Listed are 10 crystals of four elements and their density, band gap and density of states near the Fermi level. The calculations used r2SCAN and were carried out in VASP.

```
crystal     structure  density (g/cm³)  band gap (eV)  DOS within 0.2 eV of the Fermi level (states/eV per atom)
NaScRu2O6       I-42m             5.51            0.0                                                       0.54
NbW2CN2          Amm2            13.21            0.0                                                       0.31
VWSiC            Pmm2             9.13            0.0                                                       0.54
InCu2Au2Sn       I4mm            11.66            0.0                                                       0.29
AlNiCuAg        F-43m             8.11            0.0                                                       0.40
Zr2HfNiSi4         Pm             6.64            0.0                                                       0.51
Sr2NbWO6         P4/m             7.05            0.0                                                       0.24
SrPt2BiP         I4mm            10.71            0.0                                                       0.48
CoNiRuSi6        P3m1             5.34            0.0                                                       0.31
TiWSiGe          Pmm2             9.12            0.0                                                       0.38
```

Between the density and the density of states near the Fermi level, this table shows no clear connection. Compare VWSiC and TiWSiGe. Their densities nearly match at 9.13 g/cm³ and 9.12 g/cm³, while their densities of states near the Fermi level are 0.54 states/eV per atom and 0.38 states/eV per atom.